We report maximum gap near the Fermi level and maximum atomic spin moment of 8 point defects in crystals that contain oxygen, all computed with PBEsol using VASP.

```
crystal	crystal structure	defect	max. gap near the Fermi level (eV)	max. spin moment of an atom (μB)
MgZn2O3	P-3m1	Zn vacancy, cell of 23 atoms	2.11	0.242
SrTiO3	P4/mmm	P-doped, +1% biaxial strain in the (001) plane, cell of 30 atoms	0.37	0.303
ScAl3O6	R3	8.33% N	3.54	0.494
SrAs2O6	P-31m	Si-doped, cell of 27 atoms	3.52	0.106
LiO	P6_3/mmc	middle pair of Co dopants, cell of 72 atoms	0.35	1.325
Na3SbO3	I-43m	Sb vacancy, cell of 27 atoms	2.26	0.576
Sr2HfSnO6	I4/m	In-doped, cell of 40 atoms	3.96	0.089
AlGaO3	R32	Zn-doped, cell of 40 atoms	3.64	0.113
```

The maximum gap near the Fermi level is largest for In-doped Sr2HfSnO6, at 3.96 eV, and smallest for LiO (middle pair of Co dopants), at 0.35 eV. A larger maximum atomic spin moment tends to go with a smaller maximum gap near the Fermi level. An exception is ScAl3O6 with 8.33% N: its maximum atomic spin moment is larger than that of the Zn vacancy in MgZn2O3 (0.494 μB against 0.242 μB), yet its maximum gap near the Fermi level is larger (3.54 eV against 2.11 eV).